## Survey of crystals of space group P3m1: volume per atom, minimum direct gap, density and formation energy

Below are 11 crystals of space group P3m1 with their volume per atom, minimum direct gap, density and formation energy. Every value comes from a PBEsol calculation in VASP 6.6.1.

```
crystal,volume per atom (Å³),minimum direct gap (eV),density (g/cm³),formation energy (eV/atom)
ZnPb3Se4,32.516,1.2,6.402,-0.3707
Hg2Pb2SeS3,30.492,0.2,6.744,-0.2357
AgBiSe2,30.335,1.0,6.497,-0.0880
BeCd5Te4Se2,30.130,0.3,5.692,-0.3819
BeCd3TeSe3,26.672,0.8,5.531,-0.4962
LaYS3,23.991,2.0,4.485,-2.1012
Mg3ZnSe2S2,23.376,2.0,3.200,-1.1358
BaZn2AsP,22.373,0.5,5.551,-0.6540
LaScS3,22.313,1.9,4.168,-1.9426
B3BiAs2,15.729,0.7,6.884,0.3609
La3LuO6,15.110,3.9,7.558,-3.4992
```

- There is a tendency for the minimum direct gap to be smaller in crystals whose formation energy is higher.
- Compare ZnPb3Se4 with BaZn2AsP: a higher formation energy for ZnPb3Se4 (-0.3707 eV/atom against -0.6540 eV/atom) comes with a larger minimum direct gap (1.2 eV against 0.5 eV).
- Another exception: AgBiSe2 has a higher formation energy than BeCd5Te4Se2 (-0.0880 eV/atom against -0.3819 eV/atom), yet its minimum direct gap is larger, 1.0 eV compared with 0.3 eV.
- Averaged over the 3 crystals that contain lanthanum, the minimum direct gap is 2.6 eV. For the remaining crystals it is 0.8 eV.